### Computed values of band gap, lattice parameter a and formation energy for crystals of space group R3m that contain selenium

The table lists the band gap, lattice parameter a and formation energy of 12 crystals of space group R3m that contain selenium, as calculated with PBE+D3 in CP2K 2026.2. The column of mean atomic masses is taken from the formulas and does not stem from the calculations.

| crystal | mean atomic mass (u) | band gap (eV) | a (Å) | formation energy (eV/atom) |
|---|---|---|---|---|
| HgPbSe2 | 141 | 0.643 | 4.352 | -0.1948 |
| Cd5Hg3SeS7 | 92 | 0.000 | 4.190 | -0.5461 |
| Al2SeS | 41 | 1.288 | 3.660 | -0.8479 |
| Zn3Cd5SeS7 | 66 | 1.135 | 4.042 | -0.7778 |
| InSe | 97 | 0.213 | 4.074 | -0.5537 |
| CdHgTeSe | 130 | 0.000 | 4.506 | -0.3891 |
| Ga2TeSe | 87 | 0.397 | 3.980 | -0.4826 |
| Cu2SeBr | 71 | 0.000 | 3.892 | -0.2295 |
| ZnHgTeSe | 118 | 0.000 | 4.318 | -0.3467 |
| BiSb3Se6 | 105 | 0.000 | 4.106 | -0.2937 |
| In2SeS | 85 | 0.449 | 3.990 | -0.5931 |
| AuSbSeS | 107 | 0.459 | 4.121 | -0.0500 |

The largest lattice parameter a in the table is found for CdHgTeSe (4.506 Å), the smallest for Al2SeS (3.660 Å). Crystals with a higher mean atomic mass tend to have a larger lattice parameter a as well. This tendency is not followed by Ga2TeSe and Zn3Cd5SeS7. Although Ga2TeSe has the higher mean atomic mass (87 u against 66 u), its lattice parameter a is smaller (3.980 Å against 4.042 Å). The mean lattice parameter a amounts to 4.341 Å among the 4 crystals that contain mercury and to 3.983 Å among the rest.

The band gaps given by PBE+D3 are, as a rule, smaller than the measured values.